The distance to the site's neighbours and change in volume per atom given here for 9 point defects in crystals that contain selenium are computed values. They come from r2SCAN calculations carried out with the unnamed plane-wave code.

```
crystal        crystal structure                      defect  mean distance to neighbours (Å)  change in volume (%)
Cd3SeS2                    P-3m1                    12.5% Bi                            2.918                   4.0
K2CdSiSe4                    I-4  Bi-doped, cell of 32 atoms                            2.917                   2.5
Cu3AsSe4                   I-42m  Te-doped, cell of 32 atoms                            2.553                   1.5
Ga4SnSb2Se                 I-42m  Te-doped, cell of 32 atoms                            2.758                   1.3
MnZn4Se5                     R3m  Ga-doped, cell of 30 atoms                            2.554                   1.1
Cd5Se2S3                     R3m                    12.5% Sb                            2.751                   1.0
CdAg2GeTe2Se2                 C2  Mg-doped, cell of 32 atoms                            2.699                   1.0
Cu2ZnSnSe4                 I-42m                    12.5% Ge                            2.465                  −0.1
ZnCu2GeSe4                 I-42m  As-doped, cell of 32 atoms                            2.369                  −0.2
```

The distance to the site's neighbours of Cd3SeS2 with 12.5% Bi is the largest in this set, at 2.918 Å. At the other end, As-doped ZnCu2GeSe4 has a distance to the site's neighbours of 2.369 Å. In this table, distance to the site's neighbours and change in volume per atom mostly rise together. A few crystals may depart from this. Compare Cd5Se2S3 with 12.5% Sb with Te-doped Cu3AsSe4. The distance to the site's neighbours is 2.751 Å for Cd5Se2S3 with 12.5% Sb and 2.553 Å for Te-doped Cu3AsSe4. The change in volume per atom, however, is 1.0 % for Cd5Se2S3 with 12.5% Sb and 1.5 % for Te-doped Cu3AsSe4, so that of Cd5Se2S3 with 12.5% Sb is smaller. Averaged over the 3 crystals that contain copper, the distance to the site's neighbours is 2.462 Å. Averaged over the rest, it is 2.766 Å.